Computed defect formation energy and gap between filled and empty levels for point defects in crystals that contain lutetium

Calculations with PBEsol, carried out in VASP, provided the defect formation energy and gap between filled and empty levels of the 11 point defects in crystals that contain lutetium given in the table.

```
crystal,crystal structure,defect,defect formation energy (eV),gap between filled and empty levels (eV)
LuTaO4,P2/c,"Lu vacancy, cell of 23 atoms",13.5,0.00
La2LuYO6,P3m1,"O vacancy (next to 3 La and 1 Y), cell of 29 atoms",6.7,0.55
LaLuY2O6,P3m1,"O vacancy (next to 3 La, 6 O and 3 Y), cell of 29 atoms",6.5,1.02
LaLuCO,R3m,"Lu vacancy, cell of 27 atoms",5.8,0.00
LaLuTa2O8,C2,"Ta interstitial, cell of 25 atoms",4.6,0.05
CsLuS2,P6_3/mmc,"Cs vacancy, cell of 31 atoms",2.9,0.00
LuGaO3,C2/m,"Ga interstitial, cell of 31 atoms",2.7,0.00
LuPO4,I4_1/amd,"O interstitial, cell of 37 atoms",2.3,4.26
Na3CaLuSe4,P-43m,"Na-on-Ca antisite, cell of 36 atoms",2.1,0.00
LuYSi2O7,C2,"O interstitial, cell of 34 atoms",1.3,4.31
LuScNi2Sb2,R3m,"Sc-on-Lu antisite, cell of 24 atoms",-0.1,0.23
```

Within this set, the gaps between filled and empty levels and defect formation energies show no evident correlation. Defect energies are reported for neutral defects, with atoms exchanged with the pure elements.